# Crystals that contain scandium: effective hole mass, band gap and effective electron mass

For 12 crystals that contain scandium, the effective hole mass, band gap and effective electron mass were calculated with LDA, using Quantum ESPRESSO. The results are given in the following table. The crystal structures had been relaxed beforehand with a different method, PBE.

```json
[
  {"crystal": "Y2Sc2InN5", "structure": "R3m", "hole mass (mₑ)": 0.42, "band gap (eV)": 0.54, "electron mass (mₑ)": 0.35},
  {"crystal": "Y2ScInN4", "structure": "R3m", "hole mass (mₑ)": 0.43, "band gap (eV)": 0.78, "electron mass (mₑ)": 0.38},
  {"crystal": "Y2ScInN4", "structure": "C2/m", "hole mass (mₑ)": 0.66, "band gap (eV)": 0.89, "electron mass (mₑ)": 0.38},
  {"crystal": "YScIn2N4", "structure": "Fmmm", "hole mass (mₑ)": 0.48, "band gap (eV)": 1.12, "electron mass (mₑ)": 0.19},
  {"crystal": "ScSbO4", "structure": "Cmmm", "hole mass (mₑ)": 1.68, "band gap (eV)": 1.32, "electron mass (mₑ)": 0.32},
  {"crystal": "ScGaInN3", "structure": "P3m1", "hole mass (mₑ)": 0.65, "band gap (eV)": 1.36, "electron mass (mₑ)": 0.33},
  {"crystal": "ScAl2InN4", "structure": "P3m1", "hole mass (mₑ)": 0.73, "band gap (eV)": 1.60, "electron mass (mₑ)": 0.28},
  {"crystal": "ScInN2", "structure": "R-3m", "hole mass (mₑ)": 0.41, "band gap (eV)": 1.76, "electron mass (mₑ)": 0.70},
  {"crystal": "ScInGe2O7", "structure": "C2", "hole mass (mₑ)": 1.51, "band gap (eV)": 2.62, "electron mass (mₑ)": 0.36},
  {"crystal": "ScAlGa2O6", "structure": "Cm", "hole mass (mₑ)": 2.36, "band gap (eV)": 2.63, "electron mass (mₑ)": 0.34},
  {"crystal": "ScTaPb2O6", "structure": "Amm2", "hole mass (mₑ)": 0.61, "band gap (eV)": 2.78, "electron mass (mₑ)": 0.36},
  {"crystal": "ScInSiGeO7", "structure": "P1", "hole mass (mₑ)": 2.08, "band gap (eV)": 3.00, "electron mass (mₑ)": 0.43}
]
```

The effective electron mass ranges from 0.19 mₑ for YScIn2N4 to 0.70 mₑ for ScInN2. No clear connection between the band gap and the effective electron mass is apparent in these data.